Below you find the mean nearest-neighbour distance, minimum direct gap and formation energy for 12 crystals that contain nitrogen. The numbers are calculated values. We used rev-vdW-DF2 in Quantum ESPRESSO 7.5.

```
crystal  structure  mean nearest-neighbour distance (Å)  minimum direct gap (eV)  formation energy (eV/atom)
BN            Fmm2                               1.4501                      4.5                       -1.36
AlB3N4        C2/m                               1.4849                      2.8                       -1.08
Al3B5N8       Amm2                               1.5176                      2.5                       -0.97
AlBN2         Cmm2                               1.5408                      2.5                       -0.89
Al3B5N8         Pm                               1.5262                      2.2                       -0.98
B3PN2          R32                               1.5350                      2.1                       -0.66
AlBN2        P-3m1                               1.6628                      2.0                       -0.51
B3AsN2         R32                               1.5556                      1.6                       -0.53
HgAsI2N       Amm2                               2.3074                      1.2                        0.21
B6AsN5       P-62m                               1.5116                      0.8                       -0.74
InAlN2        Pmma                               1.8691                      0.6                       -0.24
B6AsN5       P-6m2                               1.5730                      0.5                       -0.16
```

Of all crystals here, HgAsI2N has the largest mean nearest-neighbour distance: 2.3074 Å. BN has the smallest mean nearest-neighbour distance: 1.4501 Å. Compare the mean nearest-neighbour distance with the formation energy. On the whole, a larger mean nearest-neighbour distance comes with a higher formation energy. Al3B5N8 (Pm) and B6AsN5 (P-62m) break the pattern. Al3B5N8 (Pm) has the larger mean nearest-neighbour distance, at 1.5262 Å against 1.5116 Å. Its formation energy, -0.98 eV/atom, is lower than the -0.74 eV/atom of B6AsN5 (P-62m).